Computed maximum shift of a host atom and outward shift of the neighbours of selected point defects in crystals that contain nitrogen

The table below lists the maximum shift of a host atom and outward shift of the neighbours of 11 point defects in crystals that contain nitrogen, as calculated with PET-OMat-S in UPET 0.3.1.

| crystal | crystal structure | defect | max. shift of a host atom (Å) | mean outward shift of neighbours (Å) |
|---|---|---|---|---|
| HfTiN2 | P-6m2 | Hf vacancy, cell of 35 atoms | 0.1 | 0.09 |
| Sc3GaN4 | Pmmm | Sc-on-Ga antisite, cell of 32 atoms | 0.0 | 0.01 |
| Sc2AlIn2N5 | R3m | Al-on-Sc antisite (site 2 of 2), cell of 40 atoms | 0.1 | -0.08 |
| AlIn2N3 | Cm | In vacancy (site 2 of 4), cell of 35 atoms | 0.3 | 0.19 |
| AlGa2N3 | P6_3mc | Ga vacancy (site 2 of 2), cell of 47 atoms | 0.2 | 0.17 |
| YSc2InN4 | R3m | Sc-on-Y antisite, cell of 32 atoms | 0.1 | -0.07 |
| HfTi2N3 | P-3m1 | Ti-on-Hf antisite, cell of 24 atoms | 0.0 | -0.02 |
| GaIn3N4 | Pm | In-on-Ga antisite (site 2 of 2), cell of 32 atoms | 0.2 | 0.15 |
| BN | Cmc2_1 | B vacancy, −3% biaxial strain in the (10-10) plane, cell of 31 atoms | 0.2 | 0.10 |
| Al4GaN5 | R-3m | Ga-on-Al antisite (site 2 of 2), cell of 40 atoms | 0.0 | 0.04 |
| WMoN2 | P6_3/mmc | Mo-on-W antisite, cell of 32 atoms | 0.0 | 0.01 |

Among the crystals listed, the In vacancy in AlIn2N3 has the largest outward shift of the neighbours, at 0.19 Å, and the Al-on-Sc antisite in Sc2AlIn2N5 the smallest, at -0.08 Å. The outward shift of the neighbours and the maximum shift of a host atom tend to increase together: where the outward shift of the neighbours is larger, the maximum shift of a host atom is mostly larger too. One departure from this pattern concerns the Sc-on-Ga antisite in Sc3GaN4 and the Al-on-Sc antisite in Sc2AlIn2N5. The outward shift of the neighbours of the Sc-on-Ga antisite in Sc3GaN4 is larger (0.01 Å against -0.08 Å), while its maximum shift of a host atom is smaller (0.0 Å against 0.1 Å). Separating the 3 crystals that contain scandium from the others gives mean outward shift of the neighbours values of -0.05 Å and 0.09 Å respectively.